The table lists the density of states near the Fermi level and substitution energy of 20 point defects in crystals that contain lead, calculated with r2SCAN in VASP 6.6.1.

```
crystal     crystal structure                      defect  DOS within 0.4 eV of the Fermi level (states/eV per atom)  substitution energy (eV)
Rh3Pb2S2                 R-3m   N-doped, cell of 28 atoms                                                        0.5                       2.4
Nb3Pb                   Pm-3n  Sb-doped, cell of 32 atoms                                                        1.1                      −1.5
Sc5Pb3               P6_3/mcm  Sb-doped, cell of 32 atoms                                                        0.7                      −0.9
La5Pb3               P6_3/mcm   K-doped, cell of 32 atoms                                                        0.8                       1.2
Si5Pb                    P3m1  Al-doped, cell of 24 atoms                                                        0.1                      −1.1
Si3Pb                   P-4m2  In-doped, cell of 32 atoms                                                        0.2                      −0.2
Ge7Pb                    Pmm2  Sb-doped, cell of 32 atoms                                                        0.1                       0.5
Si5Pb3                   Pmm2   P-doped, cell of 32 atoms                                                        0.3                      −0.2
Ag5Pb2O6                P-31m   N-doped, cell of 26 atoms                                                        0.1                       3.1
SiSn2Pb                P2_1/m  Ga-doped, cell of 32 atoms                                                        0.2                      −0.4
Mg4PbAs2P2             P4/mmm  Ge-doped, cell of 36 atoms                                                        0.4                       0.2
NbPbS2               P6_3/mmc   I-doped, cell of 32 atoms                                                        0.3                       1.5
Rh3Pb2Se2                R-3m  As-doped, cell of 28 atoms                                                        0.5                       0.8
PbO2                     Pnma  Sn-doped, cell of 24 atoms                                                        0.5                      −2.2
La4Pb3                  I-43d  Ga-doped, cell of 28 atoms                                                        0.6                       1.0
Ge2PbC3                  P3m1  Sn-doped, cell of 24 atoms                                                        0.1                       0.4
Mg2Pb            antifluorite  In-doped, cell of 24 atoms                                                        0.1                       0.9
Zr5Pb3               P6_3/mcm  Mg-doped, cell of 32 atoms                                                        0.6                       1.3
Ba5Al5Pb                P-6m2  La-doped, cell of 33 atoms                                                        0.4                      −0.3
Na2CdPb                 F-43m  Ga-doped, cell of 32 atoms                                                        0.2                       0.6
```

Sorting by the density of states near the Fermi level did not bring the substitution energy into any clear order here. The defect energies assumed neutral defects and exchange of atoms with the pure elements.